For 13 films that contain indium, I calculated the surface energy and mean nearest-neighbour distance with PET-OMAD-S in UPET. The results are in the table below.

```
crystal,crystal structure,film,surface energy (J/m²),mean nearest-neighbour distance (Å)
Sc2InN3(001),Immm,14.4 Å,2.7,2.17
Al2InP3(010),Imm2,12.0 Å,1.0,2.37
AlGa3InAs5(010),Cm,4.1 Å,0.6,2.43
Ga2In3P5(100),I-4m2,6.1 Å,0.8,2.44
In2S3(10-10),R-3c,7.6 Å,0.3,2.48
GaInSbP(11-20),P3m1,6.3 Å,0.4,2.49
Al2GaIn2As5(11-20),R3m,6.3 Å,0.6,2.50
GaInTeS(100),Pmn2_1,8.2 Å,0.2,2.57
InPt4Sb(010),C2/m,5.9 Å,1.5,2.61
In3Sb2P(11-20),P3m1,4.5 Å,0.4,2.65
AlIn2Sb2As(11-20),P3m1,8.9 Å,0.5,2.65
Ti3In(0001),P6_3/mmc,4.7 Å,1.6,2.73
InCuAg2(100),I-4m2,8.1 Å,1.1,2.74
```

Across these crystals, the surface energy and the mean nearest-neighbour distance vary without any clear relation to each other. The mean nearest-neighbour distance is largest for InCuAg2(100) and smallest for Sc2InN3(001), at 2.74 Å and 2.17 Å.